# Point defects in crystals that contain titanium: change in volume per atom, distance to the site's neighbours and maximum atomic spin moment

For 16 point defects in crystals that contain titanium we calculated change in volume per atom, distance to the site's neighbours and maximum atomic spin moment with PBE, using the unnamed code, and collected the results in the table.

```
crystal    crystal structure                      defect  change in volume (%)  mean distance to neighbours (Å)  max. spin moment of an atom (μB)
Ti4SN4O                   Cm   C-doped, cell of 30 atoms                  1.37                           2.0155                             0.317
TiSi                    Cmmm  Mn-doped, cell of 32 atoms                 -0.91                           2.7002                             2.424
La2Ti2O7               Fd-3m  Ce-doped, cell of 44 atoms                 -0.34                           2.2168                             0.768
Ti4Co7Ge6              Im-3m                    14.3% Au                  4.66                           2.5487                             0.629
Ti2FeCo               P4/mmm                      25% Mn                 -0.45                           2.5514                             0.719
HfTiPb2O6               I4mm  In-doped, cell of 40 atoms                  0.35                           2.6742                             0.179
SrTiO3      cubic perovskite  Fe-doped, cell of 40 atoms                 -0.64                           1.9511                             3.009
ZrHfTi2O8               Pmm2   N-doped, cell of 24 atoms                  0.97                           2.1516                             0.584
TiAu4                   I4/m  Mn-doped, cell of 30 atoms                 -0.08                           2.8976                             4.138
Ba2TiSnO6              Fm-3m  Fe-doped, cell of 40 atoms                 -0.28                           1.9820                             3.061
TiV3O8                  Cmmm   N-doped, cell of 24 atoms                  2.56                           1.8944                             0.989
TiMnP2                 P-3m1                    5.56% Se                  0.90                           2.5304                             2.337
BaTi2PbO6               Imm2                    12.5% Fe                 -0.21                           1.8596                             2.811
TiNbCo4                F-43m  Ni-doped, cell of 24 atoms                  0.13                           2.3754                             0.465
BaSrTi2O6               P4mm  Fe-doped, cell of 30 atoms                 -1.11                           1.9693                             2.886
ZrTiPb2O6               P4mm  In-doped, cell of 30 atoms                  0.30                           2.3243                             0.171
```

For these crystals, the distance to the site's neighbours and the maximum atomic spin moment show no evident connection. The largest distance to the site's neighbours in the table belongs to Mn-doped TiAu4, at 2.8976 Å. At the other end is BaTi2PbO6 with 12.5% Fe, with 1.8596 Å.